## Films with (100) faces that contain oxygen: computed work function and maximum atomic spin moment

For 8 films with (100) faces that contain oxygen, the work function and maximum atomic spin moment were calculated with PBE using VASP. The values are given below.

| crystal | crystal structure | film | work function (eV) | max. spin moment of an atom (μB) |
|---|---|---|---|---|
| MgCoCu4O6(100) | – | 8 Å, Mg at the surface | 4.765 | 2.4 |
| TiTaO4(100) | I-4m2 | 5.9 Å | 3.487 | 0.2 |
| CaCoCu4O6(100) | – | 8 Å, Ca at the surface | 4.053 | 2.4 |
| VO2(100) | rutile | 6.9 Å | 5.768 | 1.5 |
| CoCu2O3(100) | – | 8 Å, Co at the surface | 5.234 | 2.4 |
| Ru3W3Se2O10(100) | – | 10 Å, Se at the surface | 4.615 | 0.5 |
| GaCoAgO3(100) | Pmn2_1 | 6.0 Å | 4.213 | 2.6 |
| TaVO4(100) | Cmmm | 9.9 Å | 4.229 | 2.2 |

The smallest maximum atomic spin moment is obtained for TiTaO4(100) (0.2 μB) and the largest maximum atomic spin moment for GaCoAgO3(100) (2.6 μB). The values of work function show no clear dependence on maximum atomic spin moment here. The mean maximum atomic spin moment is 2.5 μB for the 4 crystals that contain cobalt and 1.1 μB for all others in the table.